# Table of c-axis phonon-limited resistivity at 300 K, Young's modulus, elastic constant C44 and transverse speed of sound for crystals that contain molybdenum

Here is what I got for 9 crystals that contain molybdenum. The table lists their c-axis phonon-limited resistivity at 300 K, Young's modulus, elastic constant C44 and transverse speed of sound, all calculated with PBEsol in the unnamed plane-wave code.

| crystal | c-axis phonon-limited resistivity at 300 K (μΩ cm) | Young's modulus (GPa) | C44 (GPa) | transverse speed of sound (km/s) |
|---|---|---|---|---|
| VMoC (I-4m2) | 115.67 | 333 | 121 | 4.2 |
| WMoC (I-4m2) | 25.18 | 480 | 162 | 3.8 |
| W3Mo2C5 (P-6m2) | 12.24 | 692 | 303 | 4.7 |
| TiMoC (I-4m2) | 41.50 | 266 | 94 | 3.9 |
| TaMoSi (P-62m) | 36.18 | 330 | 153 | 3.4 |
| Nb2RuMo (P4/mmm) | 14.00 | 259 | 80 | 3.1 |
| TaRh6Mo (P-6m2) | 12.51 | 397 | 133 | 3.4 |
| Ti3MoN4 (P-6m2) | 41.44 | 472 | 173 | 5.4 |
| W2MoC3 (P-6m2) | 11.57 | 678 | 305 | 4.5 |

W3Mo2C5 has the highest Young's modulus in the table at 692 GPa, and Nb2RuMo has the lowest Young's modulus at 259 GPa. The Young's modulus and the elastic constant C44 follow each other fairly well: a higher Young's modulus mostly means a higher elastic constant C44, with some exceptions. One case that doesn't fit is VMoC compared with TaMoSi. The Young's modulus of VMoC is 333 GPa and that of TaMoSi is 330 GPa, but the elastic constant C44 of VMoC (121 GPa) is lower than the 153 GPa of TaMoSi. Averaged over the 3 crystals that contain tungsten, the Young's modulus is 617 GPa. For the rest it is 343 GPa.